For 9 crystals of space group Cmm2 that contain silicon, the lattice parameter b and volume per atom were calculated with SCAN using VASP, and the results are collected in the table below.

| crystal | b (Å) | volume per atom (Å³) |
|---|---|---|
| Si5Sn2C | 7.7492 | 20.293 |
| Si5Sn3 | 8.2957 | 25.017 |
| Si3Ge2C3 | 6.7684 | 13.348 |
| Si5C3 | 6.5233 | 12.232 |
| Si5Ge3 | 7.8042 | 20.966 |
| Ta2WMoSi8 | 7.9598 | 13.836 |
| Si5GeSn2 | 8.0894 | 23.506 |
| Si5Sn2Pb | 8.3440 | 25.265 |
| Hf2WMoSi8 | 8.1565 | 14.527 |

A tendency can be observed for the lattice parameter b to be larger in crystals whose volume per atom is larger, though not without exceptions. Compared with Ta2WMoSi8, Si5Sn2C has the larger volume per atom (20.293 Å³ against 13.836 Å³) and nevertheless the smaller lattice parameter b (7.7492 Å against 7.9598 Å), contrary to the tendency. The 3 crystals that contain carbon have a mean lattice parameter b of 7.0136 Å, against 8.1083 Å for the remaining crystals. The lattice parameter b ranges from 6.5233 Å for Si5C3 to 8.3440 Å for Si5Sn2Pb.